## Density and mean nearest-neighbour distance across crystals of space group Cmme

We look at 12 crystals of space group Cmme. Their density and mean nearest-neighbour distance were calculated with SevenNet-0. The code was SevenNet 0.13.0. The mean atomic mass does not depend on the method. It follows from the formula.

| crystal | density (g/cm³) | mean atomic mass (u) | mean nearest-neighbour distance (Å) |
|---|---|---|---|
| WMo | 14.4 | 139.9 | 2.7125 |
| TaNb | 12.4 | 136.9 | 2.8201 |
| InAuSe | 6.4 | 130.3 | 2.5978 |
| InAuS | 6.3 | 114.6 | 2.4735 |
| Hf4CN2 | 13.0 | 107.7 | 2.2500 |
| ScGeSbTe4 | 5.8 | 107.1 | 2.9630 |
| HfCoIrSi2 | 11.1 | 97.2 | 2.3988 |
| FeAuSO | 7.9 | 75.2 | 2.3428 |
| NaMnFeAs2 | 5.2 | 56.7 | 2.5170 |
| InCu3O2 | 6.0 | 56.2 | 1.9323 |
| Y3TaO7 | 6.4 | 50.9 | 2.1545 |
| CaAgO2 | 5.4 | 45.0 | 2.2328 |

ScGeSbTe4 has the largest mean nearest-neighbour distance, at 2.9630 Å. InCu3O2 has the smallest, at 1.9323 Å. As a rule, a larger mean nearest-neighbour distance comes with a higher mean atomic mass. The rule is not strict. NaMnFeAs2 and Hf4CN2 are one exception. The mean nearest-neighbour distance of NaMnFeAs2 is larger (2.5170 Å against 2.2500 Å). But its mean atomic mass is lower (56.7 u against 107.7 u). Compare Hf4CN2 and CaAgO2. The mean nearest-neighbour distance is almost equal (2.2500 Å, 2.2328 Å). The mean atomic mass is not (107.7 u, 45.0 u).